### Computed mean nearest-neighbour distance and density for crystals that contain oxygen

For this table we took 8 crystals that contain oxygen and ran PET-MAD-S 1.6 calculations in UPET to get their mean nearest-neighbour distance and density. The mean atomic mass in the table was not a calculated result. It followed directly from the formula.

| crystal | structure | mean nearest-neighbour distance (Å) | density (g/cm³) | mean atomic mass (u) |
|---|---|---|---|---|
| Ta2Cd2O7 | Fd-3m | 2.042 | 8.31 | 64 |
| Ta2NbPO10 | Amm2 | 1.758 | 5.07 | 46 |
| Zn2SeO | P-4m2 | 2.136 | 5.67 | 56 |
| VInO4 | C2/m | 1.768 | 4.62 | 38 |
| HfWO5 | Pc | 1.878 | 7.69 | 63 |
| SiO2 | P3_221 | 1.613 | 2.63 | 20 |
| TaMoO4 | P2_1/c | 1.981 | 8.30 | 57 |
| CoAgO2 | P6_3/mmc | 1.957 | 7.61 | 50 |

Crystals whose density was higher usually had a mean atomic mass that was higher as well, with some exceptions. An exception we marked was TaMoO4. Its density of 8.30 g/cm³ was higher than the 7.69 g/cm³ of HfWO5, but its mean atomic mass of 57 u came out lower than the 63 u of HfWO5. Even with heavier atoms, HfWO5 ended up less dense than TaMoO4, since its volume per atom was 13.638 Å³ and that of TaMoO4 was only 11.361 Å³.